**Computed values for crystals that contain indium: longitudinal speed of sound and volume per atom**

This table gives calculated values of the longitudinal speed of sound and volume per atom for 6 crystals that contain indium. The calculations were carried out with PET-MAD-S 1.6 in UPET.

\begin{tabular}{lrr}
\hline
crystal & longitudinal speed of sound (km/s) & volume per atom (Å³) \\
\hline
Ga4In4Sb7As (Pm) & 3.8 & 31.161 \\
GaIn3Sb2As2 (Pmm2) & 3.8 & 30.062 \\
NaInS2 (I-42d) & 3.7 & 26.458 \\
Al5InSbAs5 (Pm) & 5.1 & 24.821 \\
Al2Ga3InP6 (Cm) & 6.0 & 21.182 \\
ZnIn2O4 (spinel) & 5.9 & 12.673 \\
\hline
\end{tabular}

As a rule, though not without exceptions, the crystals whose longitudinal speed of sound is higher are those whose volume per atom is smaller. The comparison of Ga4In4Sb7As with NaInS2 runs against this pattern. Although Ga4In4Sb7As has a higher longitudinal speed of sound (3.8 km/s versus 3.7 km/s), its volume per atom of 31.161 Å³ is larger than that of NaInS2 (26.458 Å³).

A calculation of this kind does not reveal whether a crystal can be made. Some of the crystals considered here exist only on paper.